This data set lists the electron affinity and mean nearest-neighbour distance of 8 films that contain tantalum, all calculated with LDA in VASP 6.6.1.

| crystal | crystal structure | film | electron affinity (eV) | mean nearest-neighbour distance (Å) |
|---|---|---|---|---|
| ScTaO4(001) | P2/c | 7.6 Å | 3.88 | 1.91 |
| TaNbO5(100) | Pmn2_1 | 3.8 Å | 4.31 | 1.85 |
| TaAlO4(100) | I-4m2 | 5.7 Å | 4.55 | 1.84 |
| Ta2O5(001) | C2/m | 13.8 Å | 4.67 | 1.89 |
| TaSeN(010) | P2_1/c | 5.7 Å | 5.80 | 2.13 |
| TaC(110) | zinc blende | 6.7 Å | 4.44 | 2.01 |
| Li2TaNbN4(010) | C2/m | 6.1 Å | 3.25 | 1.95 |
| TaNO(001) | P2_1/c | 5.1 Å | 5.32 | 1.93 |

The electron affinity does not follow the mean nearest-neighbour distance in any clear way here. Of all crystals in the table, TaSeN(010) has the largest electron affinity (5.80 eV) and Li2TaNbN4(010) the smallest (3.25 eV).